For 10 crystals of space group Immm, the densities were calculated with HSE06, using the unnamed plane-wave code, and the results are collected in the table. The mean atomic mass is given for reference and is obtained from the formula alone.

| crystal | density (g/cm³) | mean atomic mass (u) |
|---|---|---|
| Mg2NbO3 | 5.31 | 32 |
| La2TaN3O | 8.33 | 74 |
| Mg2TaO3 | 7.79 | 46 |
| WMo3 | 12.62 | 118 |
| PtRu2 | 15.87 | 132 |
| VNi2 | 8.47 | 56 |
| WSi3O8 | 6.35 | 33 |
| Nb2CoSi2 | 7.22 | 60 |
| HfVSn2O8 | 7.10 | 50 |
| Ba2CuO3 | 6.29 | 64 |

- In the density column, the top value is found for PtRu2 and the bottom value for Mg2NbO3, 15.87 g/cm³ and 5.31 g/cm³ respectively.
- Crystals with a higher mean atomic mass tend to have a higher density as well.
- Compare Ba2CuO3 with Mg2TaO3: although Ba2CuO3 has the higher mean atomic mass, 64 u as opposed to 46 u, its density (6.29 g/cm³) is lower than that of Mg2TaO3 (7.79 g/cm³).
- The atoms of Ba2CuO3 are heavier than those of Mg2TaO3, yet Ba2CuO3 is less dense. The reason is the volume per atom, which is 16.979 Å³ for Ba2CuO3 and 9.867 Å³ for Mg2TaO3.
- Averaged over the 6 crystals that contain oxygen, the density is 6.86 g/cm³, and over the remaining ones it is 11.04 g/cm³.